Oxygen vacancies: defect formation energy, outward shift of the neighbours and maximum shift of a host atom

The table lists the defect formation energy, outward shift of the neighbours and maximum shift of a host atom of 7 oxygen vacancies, all calculated with MACE-MPA-0 in MACE 0.3.16.

| crystal | crystal structure | defect | defect formation energy (eV) | mean outward shift of neighbours (Å) | max. shift of a host atom (Å) |
|---|---|---|---|---|---|
| Ti5Ge3O | P6_3/mcm | O vacancy, cell of 35 atoms | 4.7 | 0.06 | 0.067 |
| Si2GeSnO8 | Cmm2 | O vacancy (next to 1 Ge, 1 Si and 1 Sn), cell of 23 atoms | 4.9 | -0.05 | 0.467 |
| BaZr2PbO6 | Amm2 | O vacancy (3-fold site), cell of 29 atoms | 5.1 | 0.05 | 0.296 |
| MgZnO2 | P-4m2 | O vacancy, cell of 31 atoms | 5.3 | -0.15 | 0.321 |
| SiO2 | C222_1 | O vacancy (site 2 of 3), cell of 35 atoms | 5.5 | -0.46 | 0.880 |
| BaZrO3 | I4/mcm | O vacancy (site 1 of 2), cell of 29 atoms | 6.1 | 0.06 | 0.128 |
| Sr3PbO | Pm-3m | O vacancy, cell of 39 atoms | 6.6 | 0.10 | 0.099 |

No crystal in the table exceeds the O vacancy in SiO2 in maximum shift of a host atom (0.880 Å), and none falls below the O vacancy in Ti5Ge3O (0.067 Å). Sorting the table by outward shift of the neighbours shows the maximum shift of a host atom decreasing for the most part. The tendency fails for the O vacancy in Si2GeSnO8 relative to the O vacancy in MgZnO2: the outward shift of the neighbours is larger for the O vacancy in Si2GeSnO8 (-0.05 Å, as against -0.15 Å), whereas the maximum shift of a host atom is larger (0.467 Å, as against 0.321 Å). Each defect is neutral, and its energy is referred to the pure elements as the source or sink of atoms.